Here we give the mean nearest-neighbour distance and minimum direct gap of 9 crystals that contain carbon. The values come from PBEsol calculations in CP2K. The mean atomic mass needs no calculation. The formula fixes it.

```
crystal           mean atomic mass (u)  mean nearest-neighbour distance (Å)  minimum direct gap (eV)
LiInC (P6_3/mmc)                 44.59                                 2.40                     0.27
LiBC (P6_3/mmc)                   9.92                                 1.84                     1.32
SnC (wurtzite)                   65.36                                 2.20                     1.35
BaC2 (I4/mmm)                    53.78                                 1.84                     2.09
Cs2PdC2 (P-3m1)                  79.25                                 2.23                     1.64
LiAlC (P6_3/mmc)                 15.31                                 2.19                     2.15
MgCO3 (R-3c)                     16.86                                 1.46                     5.60
CaC2 (I4/mmm)                    21.37                                 1.69                     2.19
SrHfCO (R3m)                     73.53                                 2.34                     0.74
```

The mean nearest-neighbour distance is largest for LiInC (2.40 Å) and smallest for MgCO3 (1.46 Å). The table shows a trend. When the minimum direct gap is larger, the mean nearest-neighbour distance is mostly smaller. LiBC and Cs2PdC2 are a counterexample. With 1.64 eV against 1.32 eV, Cs2PdC2 has the larger minimum direct gap. But its mean nearest-neighbour distance is larger: 2.23 Å, against 1.84 Å for LiBC. The minimum direct gap is almost equal for LiAlC (2.15 eV) and CaC2 (2.19 eV). The mean nearest-neighbour distance is not: 2.19 Å for LiAlC, 1.69 Å for CaC2.